I computed the Fermi velocity, density, volume per atom and density of states near the Fermi level for 10 crystals of space group F-43m that contain palladium with PBE, using VASP, and collect the results in the following table.

```
crystal   mean Fermi velocity (×10⁵ m/s)  density (g/cm³)  volume per atom (Å³)  DOS within 0.2 eV of the Fermi level (states/eV per atom)
LiPdRhBi                            3.81            10.51                 16.80                                                        0.8
ScZnAlPd                            5.35             6.18                 16.37                                                        0.4
InNiCuPd                            5.99             9.67                 14.74                                                        0.5
Ni2PdSn                             5.03             9.87                 14.41                                                        0.7
CuPdPtSn                            8.47            12.56                 15.99                                                        0.4
AuPdPtSn                            8.99            14.65                 17.49                                                        0.4
GaNiCuPd                            5.53             9.46                 13.10                                                        0.5
AgAu2Pd                             9.00            14.61                 17.28                                                        0.3
NiCuPdSn                            7.04             9.76                 14.78                                                        0.5
Li2GaPd                             8.41             5.56                 14.18                                                        0.4
```

In most cases, the crystal with the larger volume per atom also has the higher density. Not every pair follows this. For ScZnAlPd the volume per atom is 16.37 Å³ and for Ni2PdSn it is 14.41 Å³, so ScZnAlPd has the larger volume per atom, yet the density of ScZnAlPd, 6.18 g/cm³, is lower than that of Ni2PdSn, 9.87 g/cm³. The density is the mean atomic mass divided by the volume per atom. With the mass in u and the volume in Å³, I multiply by 1.6605 to get g/cm³. I find the largest volume per atom for AuPdPtSn (17.49 Å³) and the smallest for GaNiCuPd (13.10 Å³). Averaged over the 4 crystals that contain nickel, the volume per atom is 14.26 Å³. The remaining crystals average 16.35 Å³.